The table lists Poisson's ratio and mean nearest-neighbour distance for 20 crystals of three elements, calculated with PBEsol in VASP 6.6.1.

```
crystal           structure  Poisson's ratio  mean nearest-neighbour distance (Å)
PtSnO4                 P2/m            0.299                                2.010
Mg3SbAs                Cmme            0.271                                2.706
ZrTiGe               P4/nmm            0.346                                2.625
CoNiCu                 I4mm            0.303                                2.425
Cd2SeS               Pmn2_1            0.368                                2.552
MgBe3O4                  Pm            0.288                                1.668
CaPbF4               P4/mmm            0.330                                2.413
CdNi3N                Pm-3m            0.337                                2.059
Rb3BrO                Pm-3m            0.250                                2.952
Ag3Pd3Sn2              Pmm2            0.389                                2.839
Ga4InP5                  Cm            0.253                                2.369
Mg2AsI                  R3m            0.331                                2.609
Y3AlP4                Pm-3m            0.249                                2.760
GaIn4P5                Imm2            0.284                                2.470
TiTa3C4              P4/mmm            0.219                                2.173
LiInGe         half-Heusler            0.199                                2.723
Mg2AgPt              P4/mmm            0.375                                2.754
ZrGeO3     cubic perovskite            0.322                                2.215
CsAuCl3              I4/mmm            0.313                                2.592
Ti8CN3                 Cmmm            0.246                                2.063
```

Sorted by mean nearest-neighbour distance, the crystals show no clear pattern in Poisson's ratio. Splitting the table gives a mean Poisson's ratio of 0.245 for the 3 crystals that contain indium and 0.308 for the rest. The Poisson's ratio ranges from 0.199 for LiInGe to 0.389 for Ag3Pd3Sn2.